## Band gap, effective hole mass and effective electron mass of crystals that contain gallium

Here we give the band gap, effective hole mass and effective electron mass of 9 crystals that contain gallium. The values come from GLLB-SC calculations in GPAW 26.7.0. The structures used here come from an earlier relaxation with PBEsol.

| crystal | band gap (eV) | hole mass (mₑ) | electron mass (mₑ) |
|---|---|---|---|
| Cs2LiGaH4F2 (C2/m) | 5.2 | 1.4 | 0.68 |
| GaAl3N4 (P-43m) | 5.4 | 0.7 | 0.30 |
| Ga5InN6 (Cm) | 2.4 | 0.6 | 0.17 |
| Al2GaInN4 (P-42m) | 3.3 | 0.6 | 0.23 |
| AlGa2P3 (P3m1) | 2.6 | 0.3 | 0.39 |
| YScGaN3 (P3m1) | 2.3 | 0.7 | 0.42 |
| LiGaTe2 (I-42d) | 2.8 | 0.4 | 0.51 |
| Ga3As2P (Pmm2) | 1.6 | 0.2 | 0.08 |
| AlGa2InAs4 (P-4m2) | 1.0 | 0.1 | 0.06 |

The effective electron mass ranges from 0.06 mₑ for AlGa2InAs4 to 0.68 mₑ for Cs2LiGaH4F2. Crystals with a larger effective hole mass mostly have a larger effective electron mass as well. There are exceptions. Compare GaAl3N4 and LiGaTe2: effective hole mass 0.7 mₑ and 0.4 mₑ, effective electron mass 0.30 mₑ and 0.51 mₑ. Here the crystal with the larger effective hole mass has the smaller effective electron mass, against the trend. Ga5InN6 and AlGa2P3 also break the trend. The effective hole mass of Ga5InN6 is larger, at 0.6 mₑ against 0.3 mₑ. But the effective electron mass of Ga5InN6 is smaller, at 0.17 mₑ against 0.39 mₑ. Split the table in two. The 3 crystals that contain indium have a mean effective electron mass of 0.15 mₑ. The remaining ones average 0.40 mₑ.